## Films with (11-20) faces: maximum atomic spin moment and work function

The maximum atomic spin moment and work function shown for these 11 films with (11-20) faces come from PBE calculations run in VASP 6.6.1.

| crystal | crystal structure | film | max. spin moment of an atom (μB) | work function (eV) |
|---|---|---|---|---|
| CdNiSe2(11-20) | R3m | 4.1 Å | 0.445 | 5.155 |
| TiAlO3(11-20) | R-3 | 7.4 Å | 0.975 | 3.650 |
| Ni2Pd(11-20) | P-3m1 | 4.0 Å | 0.877 | 4.595 |
| AlCo(11-20) | R-3m | 5.4 Å | 1.104 | 4.140 |
| FeNi(11-20) | R-3m | 5.0 Å | 2.961 | 4.276 |
| CoCu(11-20) | R-3m | 3.7 Å | 1.877 | 4.436 |
| Fe5Ni(11-20) | R-3m | 5.8 Å | 2.819 | 4.315 |
| CrN(11-20) | WC type | 8.0 Å | 1.731 | 4.224 |
| FeCo(11-20) | WC type | 6.2 Å | 2.892 | 4.234 |
| CoAg(11-20) | R-3m | 9.5 Å | 1.887 | 4.209 |
| MgFeB4(11-20) | P6/mmm | 7.5 Å | 2.110 | 4.267 |

In this table, the work function and the maximum atomic spin moment show no clear relation.